## Calculated electron affinity, mean nearest-neighbour distance, minimum direct gap and ionisation energy of films with (11-20) faces that contain chlorine

For 8 films with (11-20) faces that contain chlorine, electron affinity, mean nearest-neighbour distance, minimum direct gap and ionisation energy were calculated with PBEsol in the unnamed code and are tabulated below.

| crystal | crystal structure | film | electron affinity (eV) | mean nearest-neighbour distance (Å) | minimum direct gap (eV) | ionisation energy (eV) |
|---|---|---|---|---|---|---|
| Ca2NCl(11-20) | R-3m | 10.9 Å | 1.617 | 2.43 | 1.42 | 3.00 |
| Li5NCl2(11-20) | R-3m | 5.4 Å | 1.549 | 2.09 | 1.62 | 3.17 |
| Cs2TiBr3Cl3(11-20) | R3m | 14.8 Å | 4.771 | 2.66 | 1.71 | 6.47 |
| LiCuBrCl(11-20) | P3m1 | 3.9 Å | 2.633 | 2.26 | 2.52 | 5.16 |
| Mg2BrCl3(11-20) | P-6m2 | 8.6 Å | 3.531 | 2.43 | 3.16 | 6.66 |
| Ca2BrCl3(11-20) | P-6m2 | 4.7 Å | 2.018 | 2.65 | 4.73 | 6.75 |
| NaLiCl2(11-20) | R-3m | 7.5 Å | 1.755 | 2.44 | 4.79 | 6.55 |
| KClO3(11-20) | R3m | 14.3 Å | 1.246 | 1.76 | 5.16 | 6.41 |

- The largest mean nearest-neighbour distance belongs to Cs2TiBr3Cl3(11-20) (2.66 Å), the smallest to KClO3(11-20) (1.76 Å).
- Where the mean nearest-neighbour distance is larger, the electron affinity is usually larger too.
- This does not hold for Ca2BrCl3(11-20) and Mg2BrCl3(11-20). Although Ca2BrCl3(11-20) has the larger mean nearest-neighbour distance (2.65 Å against 2.43 Å), its electron affinity of 2.018 eV is smaller than the 3.531 eV of Mg2BrCl3(11-20).
- Cs2TiBr3Cl3(11-20) and Ca2BrCl3(11-20) have nearly the same mean nearest-neighbour distance (2.66 Å, 2.65 Å) but clearly different electron affinities (4.771 eV, 2.018 eV).